Mean nearest-neighbour distance and density of crystals of space group P-4m2

This table reports calculated mean nearest-neighbour distance and density for 11 crystals of space group P-4m2. The calculations used PBEsol in VASP. The mean atomic mass is not a result of the calculations but follows directly from the chemical formula.

```
crystal	mean nearest-neighbour distance (Å)	density (g/cm³)	mean atomic mass (u)
Ti3SiO8	1.728	1.86	25.0
Zr2Hf2Si3GeO16	1.735	5.98	39.7
Be2Fe2CoNiSi2	2.298	6.66	37.9
RbYCdN2	2.468	4.56	63.0
Mn2FeNi4Pd	2.510	9.04	63.4
Ge3Pb	2.555	6.54	106.3
MgPbS2	2.560	4.36	73.9
Sr3Zr3In2C2	2.568	5.69	79.0
Zr2Co2BiSb	2.626	9.32	105.2
Al4Bi3As	2.656	5.70	101.2
Au2PdSn2Sb	2.800	10.49	143.3
```

The smallest mean nearest-neighbour distance in the table is that of Ti3SiO8 (1.728 Å), and the largest mean nearest-neighbour distance is that of Au2PdSn2Sb (2.800 Å). A larger mean nearest-neighbour distance generally goes with a higher mean atomic mass in this set. The tendency does not hold for Sr3Zr3In2C2 relative to Ge3Pb: with 2.568 Å against 2.555 Å, Sr3Zr3In2C2 has the larger mean nearest-neighbour distance, but its mean atomic mass of 79.0 u is lower than that of Ge3Pb, 106.3 u.